## Calculated Fermi velocity and volume per atom for crystals that contain tin

For 11 crystals that contain tin, the Fermi velocity and volume per atom were computed at the PBEsol level in the unnamed code and are listed here.

\begin{tabular}{lrrr}
\hline
crystal & structure & mean Fermi velocity (×10⁵ m/s) & volume per atom (Å³) \\
\hline
Pd3Sn & I4/mmm & 7.98 & 15.7 \\
MnRh2Sn & Heusler & 4.12 & 14.9 \\
CoCuAgSn & Pmmm & 3.68 & 14.5 \\
Ti3Sn & Cu3Au type & 2.04 & 17.4 \\
AuSn & Cmcm & 10.06 & 21.5 \\
Si2Sn & P6/mmm & 10.99 & 19.5 \\
YPtSn & half-Heusler & 2.91 & 23.6 \\
TaRu2Sn & Heusler & 2.14 & 15.8 \\
LiInSn & half-Heusler & 11.31 & 22.2 \\
NbGe2Sn & Pmm2 & 3.53 & 23.9 \\
Cu2AgSn & F-43m & 11.89 & 15.5 \\
\hline
\end{tabular}

At the top of the range for Fermi velocity was Cu2AgSn with 11.89 ×10⁵ m/s. At the bottom was Ti3Sn with 2.04 ×10⁵ m/s. The volume per atom did not follow the Fermi velocity in any clear way here.